We calculated the maximum gap near the Fermi level, maximum atomic spin moment and distance to the site's neighbours of 11 point defects in crystals that contain yttrium with r2SCAN in the unnamed code, and the table collects the results.

| crystal | crystal structure | defect | max. gap near the Fermi level (eV) | max. spin moment of an atom (μB) | mean distance to neighbours (Å) |
|---|---|---|---|---|---|
| La2Lu2Y2O9 | P3m1 | F-doped, cell of 45 atoms | 2.688 | 0.1 | 2.36 |
| Y2C3N6 | C2/m | Se-doped, cell of 33 atoms | 1.052 | 0.1 | 1.79 |
| YVO4 | I4_1/a | W-doped, cell of 24 atoms | 2.946 | 0.4 | 1.79 |
| YScSiO5 | C2 | Cl-doped, cell of 32 atoms | 4.498 | 0.3 | 2.13 |
| YAlO3 | R32 | 2.38% N | 2.790 | 0.6 | 2.10 |
| YCuO2 | R-3m | P-doped, cell of 52 atoms | 2.096 | 0.2 | 2.00 |
| Y2O3 | P-3m1 | Cd-doped, cell of 45 atoms | 4.360 | 0.1 | 2.53 |
| LaYNb2O8 | C2 | 10% Zr | 4.023 | 0.2 | 2.02 |
| YNbO4 | C2/c | 12.5% N | 2.071 | 0.6 | 1.98 |
| LaYO3 | P-3m1 | Sr-doped, cell of 30 atoms | 4.137 | 0.2 | 2.69 |
| LaLuY2O6 | P3m1 | Mg-doped, cell of 40 atoms | 4.225 | 0.2 | 2.43 |

A larger distance to the site's neighbours tends to go with a larger maximum gap near the Fermi level in this table. F-doped La2Lu2Y2O9 and LaYNb2O8 with 10% Zr go against this tendency: F-doped La2Lu2Y2O9 has the larger distance to the site's neighbours (2.36 Å against 2.02 Å), yet its maximum gap near the Fermi level, 2.688 eV, is smaller than that of LaYNb2O8 with 10% Zr, 4.023 eV.